## Calculated minimum direct gaps for crystals that contain indium

This table holds calculated values of the minimum direct gaps for 7 crystals that contain indium. The calculations were done in VASP at the PBEsol+D3(BJ) level. The crystal structures used here had been relaxed beforehand with r2SCAN+D3(BJ). The mean atomic mass is not a calculated result. It follows directly from the chemical formula.

```
crystal,mean atomic mass (u),minimum direct gap (eV)
In2O3 (Cmc2_1),55.53,0.8
In2S3 (Cmc2_1),65.16,1.3
GaInSe2 (P3m1),85.62,0.4
In2Se3 (Cmc2_1),93.31,0.6
Ga5InTe6 (Cm),102.42,0.9
In2TeSe (Pmn2_1),109.05,0.2
GaIn3Te4 (Pm),115.57,0.2
```

- The series In2O3 0.8 eV, In2S3 1.3 eV, In2Se3 0.6 eV changes only one element, taken from successive rows of one group. The minimum direct gap goes up at some steps and down at others.
- There is a general tendency for the minimum direct gap to be smaller in crystals whose mean atomic mass is higher.
- Compare Ga5InTe6 with GaInSe2. Although the mean atomic mass of Ga5InTe6 (102.42 u) is higher than that of GaInSe2 (85.62 u), the minimum direct gap of Ga5InTe6 (0.9 eV) is larger than that of GaInSe2 (0.4 eV).
- Averaged over the 3 crystals that contain selenium, the minimum direct gap is 0.4 eV, compared with 0.8 eV for the remaining crystals.